Given below: linear thermal expansion coefficient at 300 K, Debye temperature, entropy at 298 K and density of states near the Fermi level of 7 crystals of two elements. All values were calculated with PBEsol, using Quantum ESPRESSO.

```
crystal,structure,linear thermal expansion at 300 K (×10⁻⁶/K),elastic Debye temperature (K),entropy at 298 K (J/(K·mol of atoms)),DOS within 0.2 eV of the Fermi level (states/eV per atom)
MoSi2,I4/mmm,6.61,759.36,19,0.1
TiSi2,Cmcm,8.80,723.23,20,0.3
LaSi,Pnma,8.64,312.61,34,0.9
MoP,WC type,5.17,606.01,20,0.4
TaMo,CsCl type,5.55,331.71,32,0.6
LaPb3,Cu3Au type,17.42,160.65,54,0.7
TiB,rock salt,6.33,653.97,16,0.6
```

Debye temperature and density of states near the Fermi level mostly run opposite: a higher Debye temperature usually means a lower density of states near the Fermi level. LaSi and LaPb3 go against this. LaSi has the higher Debye temperature (312.61 K against 160.65 K), yet its density of states near the Fermi level is higher: 0.9 states/eV per atom against 0.7 states/eV per atom. Density of states near the Fermi level: maximum 0.9 states/eV per atom (LaSi), minimum 0.1 states/eV per atom (MoSi2). The 3 crystals that contain molybdenum have a mean density of states near the Fermi level of 0.4 states/eV per atom, the others one of 0.6 states/eV per atom.